Table of volume per atom and density for crystals of space group P6/mmm

Calculations with PBE in VASP gave the volume per atom and density shown below for 8 crystals of space group P6/mmm. The mean atomic mass is given for reference. It comes from the formula, not from the calculations.

```
crystal  mean atomic mass (u)  volume per atom (Å³)  density (g/cm³)
TiBH                    19.89                   7.8              4.2
MoH4                    20.00                   7.3              4.6
TiCuF4                  31.23                  10.5              4.9
Ca2P                    37.04                  29.6              2.1
AgB2                    43.16                  10.7              6.7
Ti2Cl                   43.73                  17.8              4.1
BaP                     84.15                  42.9              3.3
KPrI4                  114.60                  52.4              3.6
```

Most crystals with a higher mean atomic mass also show a larger volume per atom. The tendency does not hold for MoH4 and TiBH. Although MoH4 has the higher mean atomic mass, 20.00 u against 19.89 u, its volume per atom of 7.3 Å³ is smaller than the 7.8 Å³ of TiBH.

The 3 crystals that contain titanium have a mean volume per atom of 12.0 Å³. The others average 28.6 Å³. Of all entries, KPrI4 has the largest volume per atom (52.4 Å³). The smallest belongs to MoH4 (7.3 Å³).